In this exercise we work with 11 films that contain phosphorus, whose electron affinity and band gap were computed at the PBE level in GPAW.

```
crystal         crystal structure    film  electron affinity (eV)  band gap (eV)
YPbPSe(110)                P4/mmm  11.8 Å                    3.27           0.17
InBSbP(11-20)                P3m1   5.9 Å                    4.59           0.27
Ga2AsP(100)                Pmn2_1   5.9 Å                    4.76           0.47
Li4CdP2(11-20)               R-3m   8.7 Å                    3.17           1.05
AlP(110)              zinc blende  17.5 Å                    4.52           1.19
AlIn2As2P(010)                 Cm   8.4 Å                    3.94           1.26
SrZnPF(100)                P4/nmm   4.0 Å                    3.17           1.27
Al2InP3(100)               Cmc2_1   6.0 Å                    4.48           1.35
GaInAsP(11-20)                R3m   4.1 Å                    3.45           1.80
Li3PS4(100)                 I-42m  11.2 Å                    3.64           2.15
ScPO4(110)               I4_1/amd   9.4 Å                    3.73           4.10
```

No clear connection between electron affinity and band gap can be read from these values. Of all entries, ScPO4(110) shows the largest band gap (4.10 eV), while YPbPSe(110) shows the smallest (0.17 eV).